For 11 films that contain cobalt, work function and net spin moment per atom were calculated with r2SCAN, using VASP. The results are tabulated below. The crystal structures used here had been relaxed with PBE.

| crystal | crystal structure | film | work function (eV) | net moment per atom (μB) |
|---|---|---|---|---|
| FeCo(11-20) | WC type | 7.5 Å | 4.098 | 2.429 |
| AlCoAg(11-20) | P3m1 | 5.6 Å | 4.151 | 0.516 |
| CoAg(10-10) | R-3m | 5.5 Å | 4.311 | 0.939 |
| Co3Cu2(001) | Immm | 6.3 Å | 4.531 | 1.092 |
| Co2Ir(11-20) | CdI2 type | 6.6 Å | 4.585 | 1.510 |
| MnCoPd2(110) | Pmmm | 8.9 Å | 4.601 | 1.727 |
| CoNi3Pd2(010) | Amm2 | 5.6 Å | 4.705 | 0.845 |
| CoMoSi(110) | half-Heusler | 9.8 Å | 4.734 | 0.040 |
| Co3Ir2(001) | Immm | 6.5 Å | 4.905 | 1.604 |
| FeCoNi2(110) | Pmm2 | 6.1 Å | 4.957 | 1.557 |
| Co2NiIr(110) | Pmmm | 4.2 Å | 5.076 | 1.481 |

In this set, net spin moment per atom does not follow work function in any clear way. Of all entries, FeCo(11-20) shows the largest net spin moment per atom (2.429 μB) and CoMoSi(110) the smallest (0.040 μB).